The table lists mean nearest-neighbour distance and surface energy for 14 films with (010) faces, calculated with LDA in VASP.

```
crystal         crystal structure    film  mean nearest-neighbour distance (Å)  surface energy (J/m²)
TiVCo2Si2(010)             P2_1/m   5.4 Å                                2.286                   3.16
ZrTiSi4(010)                 Amm2   5.4 Å                                2.495                   2.33
Na3Pb2(010)                  Cmmm   7.9 Å                                3.233                   0.39
ZrAs2(010)                   Pnma   3.6 Å                                2.525                   1.26
RbKRe4As4(010)               C2/m   7.9 Å                                2.627                   1.52
CdSb(010)                    Pbca   4.1 Å                                2.738                   0.43
ZrHfO4(010)                  Pmmn   5.3 Å                                2.070                   2.05
ZrPtSi(010)                  Pnma   7.8 Å                                2.505                   2.64
TiSi(010)                    Cmmm   6.1 Å                                2.601                   1.43
AlCoNiAs(010)              Pmc2_1  11.4 Å                                2.289                   2.41
MgZn2S3(010)                   Cm  11.5 Å                                2.289                   0.67
NiPtSi2(010)               Pmc2_1  17.2 Å                                2.302                   2.44
ZnCdSb3I(010)                  Cc   5.0 Å                                2.668                   0.41
Nb2AsP(010)                  Imm2   8.4 Å                                2.495                   2.92
```

By and large, the crystals with the larger mean nearest-neighbour distance are those with the lower surface energy. Nb2AsP(010) and ZrHfO4(010) break the pattern. The mean nearest-neighbour distance of Nb2AsP(010) is larger (2.495 Å against 2.070 Å), but its surface energy is higher (2.92 J/m² against 2.05 J/m²). The 5 entries that contain silicon average 2.40 J/m² in surface energy, against 1.34 J/m² for all other entries.